Work function, surface energy and density of states near the Fermi level for a set of films with (010) faces

Data: work function, surface energy and density of states near the Fermi level of 17 films with (010) faces, each value calculated in CP2K with PBE.

| crystal | crystal structure | film | work function (eV) | surface energy (J/m²) | DOS within 0.2 eV of the Fermi level (states/eV per atom) |
|---|---|---|---|---|---|
| VRuO4(010) | Cmmm | 10.0 Å | 6.36 | 0.793 | 0.744 |
| NbWO4(010) | Cmmm | 3.6 Å | 5.25 | 1.160 | 0.566 |
| AlMo3(010) | Immm | 8.8 Å | 4.76 | 2.381 | 0.875 |
| NiIrSi2(010) | Pmc2_1 | 12.0 Å | 4.70 | 2.682 | 0.364 |
| NiAs2(010) | Pnnm | 14.4 Å | 4.67 | 0.941 | 0.464 |
| Ta3B4(010) | Immm | 4.9 Å | 4.66 | 3.828 | 0.688 |
| Ta2NbCN2(010) | Amm2 | 9.2 Å | 4.61 | 3.191 | 0.484 |
| NiSb2(010) | Pnnm | 12.8 Å | 4.58 | 0.758 | 0.554 |
| LuRuB4(010) | Pbam | 11.4 Å | 4.56 | 2.925 | 0.264 |
| WSiGe(010) | Fmm2 | 20.9 Å | 4.38 | 1.880 | 0.446 |
| Ni2SiGe(010) | Pmc2_1 | 5.8 Å | 4.34 | 1.882 | 0.652 |
| TaNbGa6(010) | C2/m | 7.7 Å | 4.26 | 1.397 | 0.533 |
| TiTaAl4(010) | Amm2 | 3.9 Å | 4.15 | 1.988 | 1.044 |
| Ti2Al3Cu(010) | Cm | 7.7 Å | 3.91 | 1.794 | 0.979 |
| TiSi(010) | Cmmm | 12.6 Å | 3.55 | 1.145 | 0.667 |
| Ti5C2N3(010) | Immm | 8.5 Å | 3.40 | 1.338 | 0.302 |
| HfTi2CN2(010) | Immm | 4.4 Å | 2.73 | 1.521 | 0.423 |

In this table, the work function and the density of states near the Fermi level show no clear relation. In the table, VRuO4(010) has the largest work function, at 6.36 eV, and HfTi2CN2(010) has the smallest work function, at 2.73 eV. The 5 crystals that contain titanium have a mean work function of 3.55 eV. The others have a mean of 4.76 eV. Compare AlMo3(010) and NiAs2(010): work function 4.76 eV and 4.67 eV, density of states near the Fermi level 0.875 states/eV per atom and 0.464 states/eV per atom. The first pair is close, the second is not.